Computed band gaps for crystals of space group I4/mmm that contain oxygen

The following table gives calculated values of band gaps for 11 crystals of space group I4/mmm that contain oxygen. The calculations were carried out in FLEUR at the PBE level. The mean atomic mass is included for comparison. It follows from the formula and is not an outcome of the calculations.

| crystal | mean atomic mass (u) | band gap (eV) |
|---|---|---|
| Ca4Bi2O | 85 | 0.824 |
| Ba2La2CuO6 | 65 | 0.000 |
| Ta2O5 | 63 | 1.728 |
| Ca4Sb2O | 60 | 0.929 |
| ZnCd4O5 | 60 | 0.000 |
| SrLi2Ta2O7 | 48 | 2.235 |
| Ca4As2O | 47 | 1.227 |
| Sr2CrO4 | 42 | 0.000 |
| Ca4P2O | 34 | 1.284 |
| Al2SeO2 | 33 | 0.000 |
| Mg2SiO4 | 20 | 3.557 |

In the present set, the band gap varies without any clear dependence on the mean atomic mass. When one element is exchanged for the next one down its group, as in Ca4P2O 1.284 eV, Ca4As2O 1.227 eV, Ca4Sb2O 0.929 eV, Ca4Bi2O 0.824 eV, the band gap decreases at each step.